This table gives calculated values of density and volume per atom for 11 crystals of space group R-3m. The calculations were done with PET-OMAD-S in UPET. The mean atomic mass is fixed by the formula alone, so it does not depend on the calculations.

```
crystal,density (g/cm³),mean atomic mass (u),volume per atom (Å³)
WMo,14.565,139.9,15.949
NaAu4Sb2,11.533,150.6,21.688
Ru2N,11.081,72.0,10.797
Bi2Te3,8.243,160.2,32.260
Zr4MoC5,7.155,52.1,12.089
LaYN2,6.541,64.0,16.236
CdSn3Se2S2,6.007,86.3,23.865
TiCrC2,5.748,31.0,8.948
NaSn2As2,5.346,82.1,25.487
Y2Sc5N7,4.941,35.8,12.017
WSn3S8,4.771,66.4,23.100
```

In most cases, a crystal whose mean atomic mass is higher also has a larger volume per atom. Compared with WSn3S8, WMo has the higher mean atomic mass (139.9 u against 66.4 u), yet its volume per atom of 15.949 Å³ is smaller than the 23.100 Å³ of WSn3S8. The largest volume per atom in this table is that of Bi2Te3, 32.260 Å³, while the smallest is that of TiCrC2, 8.948 Å³.